The 7 crystals of space group R3m that contain carbon in this table are compared by volume per atom and formation energy. The calculations used PET-MAD-S 1.6 and were run in UPET 0.3.1. The mean atomic mass follows from the formula of each crystal and therefore does not depend on the calculations.

| crystal | volume per atom (Å³) | formation energy (eV/atom) | mean atomic mass (u) |
|---|---|---|---|
| ZrNb3WC5 | 11.405 | −0.5968 | 61 |
| Hf2Mo2C3 | 12.522 | −0.4881 | 84 |
| NbMoSiC | 13.489 | −0.3053 | 57 |
| TaSi4C5 | 11.096 | −0.2038 | 35 |
| Si6SnC7 | 11.160 | −0.0933 | 27 |
| Tl4TeSeC2 | 25.835 | 0.7279 | 131 |
| SiSnC3 | 11.806 | 0.7309 | 37 |

Tl4TeSeC2 has the largest volume per atom in the table (25.835 Å³). The smallest volume per atom is found for TaSi4C5 (11.096 Å³). With some exceptions, the crystals with larger volumes per atom are also those with higher mean atomic masses. NbMoSiC and ZrNb3WC5 run against this tendency. Although the volume per atom of NbMoSiC is larger, 13.489 Å³ as against 11.405 Å³, its mean atomic mass (57 u) is lower than that of ZrNb3WC5 (61 u). Of the crystals in the table, 4 contain silicon. Their mean volume per atom is 11.888 Å³, against 16.587 Å³ for the remaining crystals.